## Band gaps of crystals of three elements from calculation

The band gaps in this table belong to 14 crystals of three elements and result from calculations with PBE+D2 in Quantum ESPRESSO. You start from structures that were already relaxed with r2SCAN. Unlike the other columns, the mean atomic mass comes from the chemical formula, not from a calculation.

| crystal | mean atomic mass (u) | band gap (eV) |
|---|---|---|
| TiRu3O8 (Immm) | 39.9 | 0.0 |
| Nb3AsP2 (Cm) | 69.3 | 0.0 |
| TiRuO3 (R3c) | 39.4 | 0.5 |
| Sn2TeS3 (C2) | 76.9 | 1.5 |
| MgZn2O3 (Cm) | 33.8 | 1.5 |
| Sn2SeS3 (C2) | 68.8 | 1.7 |
| SiGe3O8 (C2/m) | 31.2 | 2.4 |
| V2CdO6 (C2/m) | 34.5 | 2.6 |
| SiGeO4 (P2_1/c) | 27.5 | 3.2 |
| Al7BN8 (P3m1) | 19.5 | 3.9 |
| AlBN2 (Pmc2_1) | 16.5 | 4.2 |
| Si2GeO6 (C222) | 25.0 | 4.8 |
| Y2Si2O7 (C2/m) | 31.5 | 5.0 |
| AlB3N4 (P6_3mc) | 14.4 | 5.1 |

A similar mean atomic mass does not guarantee a similar band gap: SiGe3O8 and Y2Si2O7 have 31.2 u and 31.5 u, but 2.4 eV and 5.0 eV. You can see a tendency for the band gap to be smaller where the mean atomic mass is higher. Sn2TeS3 does not fit this tendency: its mean atomic mass is higher than that of TiRu3O8 (76.9 u against 39.9 u), yet its band gap is larger, 1.5 eV against 0.0 eV. The mean band gap is 4.4 eV for the 3 crystals that contain boron and 2.1 eV for the rest.